For 18 crystals that contain bismuth, the maximum atomic spin moments were calculated with r2SCAN+rVV10 using VASP, and the results are given in the table. The calculations were carried out on structures that had already been relaxed with PBEsol. No calculation is required for the mean atomic mass, which is determined by the formula.

```
crystal     structure  mean atomic mass (u)  max. spin moment of an atom (μB)
AlFe2BiO6          R3                  44.4                               3.9
ScFe2BiO6          R3                  46.2                               3.8
TiFe2BiO6          R3                  46.5                               3.9
Sr2VBiO6       P4/mmm                  53.1                               0.9
LaScFeBiO6         R3                  54.5                               4.1
LaFe2BiO6          R3                  55.6                               3.9
Sr2RuBiO6        C2/m                  58.1                               2.1
TiAlBi2O6        Amm2                  58.9                               0.5
LaScRuBiO6         R3                  59.0                               0.8
ScFeBi2O6          R3                  61.5                               4.1
BiFeO3            R3m                  62.6                               3.9
FeRuBi2O6          R3                  67.1                               3.9
LaFeBi2O6          R3                  70.9                               4.1
CrIrBi2O6        P4mm                  75.8                               2.8
VPb2BiO6       P4/mmm                  77.0                               1.0
Mn4AlPd2Bi         Cm                  83.6                               3.8
AlFe4Pd2Bi        R3m                  84.0                               3.1
MnCoBi           Pnma                 107.6                               3.7
```

When the table is divided into the 10 crystals that contain iron and the others, mean maximum atomic spin moments of 3.9 μB and 1.9 μB are found, respectively. The maximum atomic spin moment and the mean atomic mass do not appear to be related in any systematic way here.